### Calculated change in volume per atom and distance to the site's neighbours of point defects in crystals that contain nickel

LAMMPS calculations at the EAM level were carried out for 12 point defects in crystals that contain nickel, and the resulting change in volume per atom and distance to the site's neighbours are tabulated below.

| crystal | crystal structure | defect | change in volume (%) | mean distance to neighbours (Å) |
|---|---|---|---|---|
| ZrNi2 | cubic Laves | 25% Fe | 0.64 | 2.4281 |
| Fe6Co5Ni | Pmmm | 16.7% Cu | 0.57 | 2.4946 |
| Ni | hcp | 4.17% Cu | 0.66 | 2.5024 |
| Fe3Ni8Pt | Pmmm | 3.12% Co | 0.05 | 2.5027 |
| Co2Ni9Pt | P4/mmm | 11.1% Cu | 0.60 | 2.5077 |
| Fe3Ni2 | P4/mmm | 8.33% Co | -0.40 | 2.5141 |
| Fe2CoNi | Pmm2 | Pt-doped, cell of 24 atoms | 0.43 | 2.5485 |
| Fe5Ni4Pt | P2/m | 25% Cu | 0.85 | 2.5532 |
| Fe2Co3Ni3 | Fmmm | 8.33% Al | 1.27 | 2.5645 |
| FeNi4 | I4/m | Ag-doped, cell of 30 atoms | 2.24 | 2.5789 |
| Ni2Pt | P-3m1 | 12.5% Ag, −3% biaxial strain in the (0001) plane | 3.51 | 2.6073 |
| NiCu9 | P-6m2 | 3.7% Ag | 1.63 | 2.6116 |

Among the crystals listed, NiCu9 with 3.7% Ag has the largest distance to the site's neighbours, at 2.6116 Å, and ZrNi2 with 25% Fe the smallest, at 2.4281 Å. Where the change in volume per atom is larger, the distance to the site's neighbours is, as a rule, larger too. This tendency is not followed by ZrNi2 with 25% Fe and Fe3Ni2 with 8.33% Co. Although ZrNi2 with 25% Fe has the larger change in volume per atom (0.64 % against -0.40 %), its distance to the site's neighbours is smaller (2.4281 Å against 2.5141 Å).